Calculated mean nearest-neighbour distance, band gap and energy above the bulk of sheets that contain iodine

Calculations with rev-vdW-DF2 in VASP 6.6.1 were carried out for 10 sheets that contain iodine. The table gives the resulting mean nearest-neighbour distance, band gap and energy above the bulk.

```
crystal           form  mean nearest-neighbour distance (Å)  band gap (eV)  energy above the bulk (J/m²)
GeIBr     single layer                                2.899            2.3                          0.22
InI       single layer                                3.226            2.3                          0.35
CdI2          4 layers                                3.011            2.2                          0.21
CaSnI2F2  single layer                                2.708            2.2                          0.26
GeSnPI    single layer                                2.648            1.1                          0.28
TiAsI     single layer                                2.634            0.8                          0.41
LuTlPI        3 layers                                2.862            0.7                          0.30
FeCoPI        3 layers                                2.247            0.0                          0.62
CrPI          2 layers                                2.503            0.0                          0.44
MoPI          4 layers                                2.565            0.0                          1.00
```

The largest mean nearest-neighbour distance in the table belongs to InI (3.226 Å), the smallest to FeCoPI (2.247 Å). As a rule, the crystals whose band gap is larger are also those whose mean nearest-neighbour distance is larger. The tendency is not without exceptions. The tendency does not hold for GeSnPI and LuTlPI: with 1.1 eV the band gap of GeSnPI is larger than the 0.7 eV of LuTlPI, while the mean nearest-neighbour distance of GeSnPI, 2.648 Å, is smaller than that of LuTlPI, 2.862 Å.